### Minimum direct gap and ionisation energy of single layers, computed values

All minimum direct gap and ionisation energy values for the 11 single layers below were calculated in CP2K at the PBE level.

```
crystal,minimum direct gap (eV),ionisation energy (eV)
ReMoS4,0.6,4.5
BAs,0.8,5.0
PtSnSe3S,1.2,5.5
GaGeBiSe4,0.6,5.5
SiSe2,1.1,5.7
AlPS4,2.1,6.1
Sn4TeSe4S3,0.7,6.1
CdPbBr4,3.3,6.8
PbCl2,3.7,7.5
BiClO,3.1,7.8
CdCl2,3.9,8.1
```

The ionisation energy and the minimum direct gap tend to rise together: where the ionisation energy is higher, the minimum direct gap is mostly larger too. Sn4TeSe4S3 and PtSnSe3S go against this: Sn4TeSe4S3 has the higher ionisation energy of the two (6.1 eV against 5.5 eV), yet its minimum direct gap is smaller (0.7 eV against 1.2 eV).